Crystals of space group R3m: minimum direct gap, effective electron mass and volume per atom

Calculations with PBE+D3(BJ) in VASP provided the minimum direct gap, effective electron mass and volume per atom of the 15 crystals of space group R3m in the table. The column of mean atomic masses follows from the formulas and requires no calculation of the crystals.

```
crystal     minimum direct gap (eV)  electron mass (mₑ)  mean atomic mass (u)  volume per atom (Å³)
Hf2BrN2Cl                     2.464                0.98                    83                17.521
YAlO3                         2.167                0.31                    33                12.585
Zr2BrN2Cl                     2.090                0.85                    54                17.867
YInSe2S                       1.737                0.61                    79                25.534
Sc3InSe3S3                    1.657                0.58                    58                22.513
SiPbN2                        1.547                0.40                    66                15.034
Ga3P3H2                       1.463                0.21                    38                17.244
In2PCl                        1.224                0.20                    74                30.736
K4PbSeC                       0.970                1.72                    65                36.753
Al2PBr                        0.918                0.42                    41                25.599
Mg2AsI                        0.815                0.16                    63                30.642
HgPbSe2                       0.745                0.99                   141                32.003
InBi3Se3S3                    0.459                0.18                   107                26.007
Mg2PBr                        0.457                0.19                    40                26.464
Mg2SbI                        0.336                0.17                    74                34.933
```

The volume per atom ranges from 12.585 Å³ for YAlO3 to 36.753 Å³ for K4PbSeC. A larger volume per atom is mostly accompanied by a smaller minimum direct gap in this table. One deviation concerns K4PbSeC and Mg2PBr: with 36.753 Å³ against 26.464 Å³, K4PbSeC has the larger volume per atom, yet its minimum direct gap, 0.970 eV, is larger than the 0.457 eV of Mg2PBr.